The numbers in this table are calculated, not measured: longitudinal speed of sound, Young's modulus and formation energy for 11 crystals of space group I-4m2, from PBEsol runs in the unnamed plane-wave code.

| crystal | longitudinal speed of sound (km/s) | Young's modulus (GPa) | formation energy (eV/atom) |
|---|---|---|---|
| MgHg4S5 | 3.493 | 44.06 | −0.441 |
| In2CuPSe2 | 4.242 | 67.06 | −0.336 |
| Al2CuPSe2 | 5.497 | 86.86 | −0.585 |
| Al2InAs2P | 5.378 | 91.91 | −0.376 |
| Ga2CuPSe2 | 4.890 | 93.24 | −0.430 |
| NbGaO4 | 6.874 | 132.31 | −2.327 |
| Th2SiGeO8 | 5.944 | 152.11 | −3.124 |
| TiPtRuSi2 | 5.741 | 188.10 | −0.671 |
| Cu2PtRh | 4.828 | 189.82 | 0.009 |
| Zr2HfNbN4 | 7.355 | 409.71 | −1.727 |
| Hf2TiTaN4 | 6.524 | 431.48 | −1.679 |

On the whole, crystals with a higher Young's modulus also have a higher longitudinal speed of sound, though not every pair follows this. Compare Cu2PtRh with Al2CuPSe2: Young's modulus is 189.82 GPa and 86.86 GPa, longitudinal speed of sound is 4.828 km/s and 5.497 km/s. So Cu2PtRh has the higher Young's modulus but the lower longitudinal speed of sound. Mean Young's modulus: 84.77 GPa for the 4 crystals that contain phosphorus, 221.08 GPa for all others. Hf2TiTaN4 comes out with the highest Young's modulus, 431.48 GPa. The lowest Young's modulus belongs to MgHg4S5, at 44.06 GPa.